## Density of states near the Fermi level and work function of films that contain nickel

The table lists the density of states near the Fermi level and work function of 14 films that contain nickel, calculated with PBE in SIESTA. Relaxation of the crystal structures was done first, with LDA.

| crystal | crystal structure | film | DOS within 0.2 eV of the Fermi level (states/eV per atom) | work function (eV) |
|---|---|---|---|---|
| NiPtSi2(110) | P4mm | 9.2 Å | 0.21 | 4.75 |
| Ni2SiGe(010) | Pmc2_1 | 16.8 Å | 0.42 | 4.17 |
| Al3NiPd(11-20) | P3m1 | 6.1 Å | 0.43 | 4.38 |
| InNiCu(11-20) | P3m1 | 6.3 Å | 0.52 | 4.37 |
| AlNi(10-11) | P6/mmm | 10.5 Å | 0.53 | 4.08 |
| Ni3Sn4(001) | C2/m | 14.9 Å | 0.54 | 4.05 |
| TiNiCu(110) | I4mm | 8.7 Å | 0.57 | 4.26 |
| Fe3NiB2(110) | Fmm2 | 3.5 Å | 0.66 | 4.23 |
| MnNiP(010) | Pnma | 6.9 Å | 0.75 | 4.37 |
| Ti2Ni2SiGe(100) | Pmn2_1 | 7.3 Å | 0.96 | 4.14 |
| FeCoNiPt(110) | P4mm | 7.3 Å | 0.99 | 4.65 |
| Ta2Ni(101) | I4/mcm | 3.8 Å | 1.09 | 3.74 |
| Fe2CoNi(110) | P4/mmm | 5.1 Å | 1.13 | 4.40 |
| NiRu(100) | C2/m | 8.3 Å | 1.39 | 4.87 |

Of the crystals listed, NiRu(100) has the highest density of states near the Fermi level, at 1.39 states/eV per atom, and NiPtSi2(110) the lowest, at 0.21 states/eV per atom. The work function does not follow the density of states near the Fermi level in any clear way here.